Each row is one of 14 films that contain tellurium. The columns give the electron affinity, ionisation energy and minimum direct gap. These are calculated values (PBE, GPAW). Before these calculations, the structures were relaxed with a different method, r2SCAN.

```
crystal          crystal structure    film  electron affinity (eV)  ionisation energy (eV)  minimum direct gap (eV)
MgTe(11-20)               wurtzite  11.5 Å                     3.3                   5.881                     2.63
CdHgTeS(11-20)                P3m1   8.7 Å                     4.3                   5.524                     1.18
MgHgTeSe(11-20)                R3m   8.9 Å                     4.0                   5.451                     1.48
ZnCd2Te3(100)                 Imm2   8.9 Å                     3.7                   5.249                     1.60
ZnCdTe2(11-20)                P3m1   6.6 Å                     3.4                   5.427                     2.00
HgCdTe2(11-20)                 R3m   7.0 Å                     3.9                   5.009                     1.11
ZnCdTeSe(11-20)                R3m   8.6 Å                     4.0                   5.468                     1.50
AuTeI(001)                  P2_1/c  10.7 Å                     4.7                   5.670                     1.01
SnPb2Te2Se(100)               Imm2   8.9 Å                     3.8                   4.376                     0.54
MgCd2Te2Se(010)                 Cm   4.5 Å                     3.4                   5.717                     2.28
Tl2CdGeTe4(100)              I-42m  12.5 Å                     4.4                   5.272                     0.83
GeSnTe2(010)                    Cm  12.9 Å                     4.0                   4.693                     0.78
Zn2TeSe(11-20)                 R3m   8.3 Å                     3.7                   5.412                     1.75
SnPbTeSe(100)               P4/nmm   6.6 Å                     4.0                   4.301                     0.62
```

MgTe(11-20) has the smallest electron affinity of all entries. AuTeI(001) has the largest electron affinity. Compare the minimum direct gap and electron affinity columns. Mostly, where the minimum direct gap is larger, the electron affinity is smaller. Take CdHgTeS(11-20) and SnPb2Te2Se(100). The minimum direct gap of CdHgTeS(11-20) is larger (1.18 eV vs. 0.54 eV), but its electron affinity is larger (4.3 eV vs. 3.8 eV). This goes against the trend. There is a further exception. AuTeI(001) has a larger minimum direct gap than SnPbTeSe(100), 1.01 eV against 0.62 eV. Its electron affinity, however, is larger. The values are 4.7 eV for AuTeI(001) and 4.0 eV for SnPbTeSe(100). 3 crystals in the table contain magnesium. Their mean electron affinity is 3.6 eV. For the others, the mean is 4.0 eV.